This table covers 13 crystals that contain germanium. Listed are formation energy and bulk modulus, calculated at the LDA level with CP2K 2026.2.

| crystal | structure | formation energy (eV/atom) | bulk modulus (GPa) |
|---|---|---|---|
| GeC | rock salt | 1.29 | 195.7 |
| Si5Ge4C | Imm2 | 0.15 | 98.8 |
| Si5Ge3Sn2 | R3m | 0.11 | 71.6 |
| SiGe2Sn | Pmm2 | 0.08 | 68.0 |
| Si3Ge4Sn | P-43m | 0.06 | 76.6 |
| SiGe | zinc blende | 0.02 | 85.8 |
| Si5Ge3 | Amm2 | 0.01 | 80.5 |
| GeSnTeSe | Pmm2 | −0.17 | 44.8 |
| GeSb4Se4 | P-3m1 | −0.17 | 50.5 |
| Ge2Sb2Se5 | P-3m1 | −0.23 | 52.0 |
| GeSeS | P-3m1 | −0.25 | 42.7 |
| GeSeS | C2/m | −0.25 | 40.7 |
| CaGe2 | R-3m | −0.53 | 57.1 |

Formation energy generally follows bulk modulus: crystals whose bulk modulus is higher mostly have a higher formation energy. Compare SiGe and Si5Ge3Sn2: SiGe has the higher bulk modulus (85.8 GPa, 71.6 GPa), yet its formation energy of 0.02 eV/atom is lower than that of Si5Ge3Sn2, 0.11 eV/atom. The same deviation appears for Si5Ge3 and SiGe2Sn. With 80.5 GPa against 68.0 GPa, the bulk modulus of Si5Ge3 is higher. Its formation energy, 0.01 eV/atom, is nevertheless lower than that of SiGe2Sn, 0.08 eV/atom. Values of formation energy range from −0.53 eV/atom for CaGe2 to 1.29 eV/atom for GeC.